# Table of minimum direct gap, effective electron mass and mean nearest-neighbour distance for crystals that contain nitrogen

Below are 14 crystals that contain nitrogen. Their minimum direct gap, effective electron mass and mean nearest-neighbour distance were computed at the LDA level with SIESTA 5.4.2. The mean atomic mass is not a calculated result. It follows directly from the chemical formula.

\begin{tabular}{lrrrrr}
\hline
crystal & structure & minimum direct gap (eV) & electron mass (mₑ) & mean atomic mass (u) & mean nearest-neighbour distance (Å) \\
\hline
Hf2BrN2Cl & R3m & 2.4 & 0.956 & 83.39 & 2.31 \\
NaTaN2 & R-3m & 1.9 & 0.580 & 57.99 & 2.18 \\
Sr2ZnN2 & I4/mmm & 0.7 & 0.334 & 53.73 & 2.09 \\
YScIn2N4 & R3m & 1.3 & 0.354 & 52.44 & 2.30 \\
Ga2InN3 & P3m1 & 0.6 & 0.096 & 49.38 & 1.96 \\
TiSnN2Cl2 & Pmm2 & 1.4 & 0.683 & 44.25 & 2.19 \\
InAlN2 & R-3m & 2.2 & 0.333 & 42.45 & 2.13 \\
ZrSi2GeSn2N8 & Pm & 1.6 & 0.324 & 40.68 & 1.84 \\
Sc3InN4 & Cmmm & 0.6 & 0.255 & 38.21 & 2.21 \\
YSc2GaN4 & P1 & 0.5 & 0.274 & 38.07 & 2.13 \\
AlGa2N3 & P3m1 & 2.6 & 0.217 & 34.74 & 1.90 \\
Al2GaN3 & P3m1 & 3.3 & 0.325 & 27.62 & 1.89 \\
MgSiN2 & I-42d & 3.6 & 0.417 & 20.10 & 1.83 \\
AlB2PN2 & Cm & 1.6 & 0.563 & 17.93 & 1.59 \\
\hline
\end{tabular}

A tendency appears when we sort by the mean atomic mass. As the mean atomic mass becomes higher, the mean nearest-neighbour distance mostly becomes larger. An example against the trend is Sr2ZnN2 compared with Sc3InN4. With 53.73 u against 38.21 u, Sr2ZnN2 has the higher mean atomic mass. Its mean nearest-neighbour distance, however, is smaller: 2.09 Å against 2.21 Å. The mean nearest-neighbour distance ranges from 1.59 Å for AlB2PN2 to 2.31 Å for Hf2BrN2Cl. So Hf2BrN2Cl has the largest value, and AlB2PN2 has the smallest.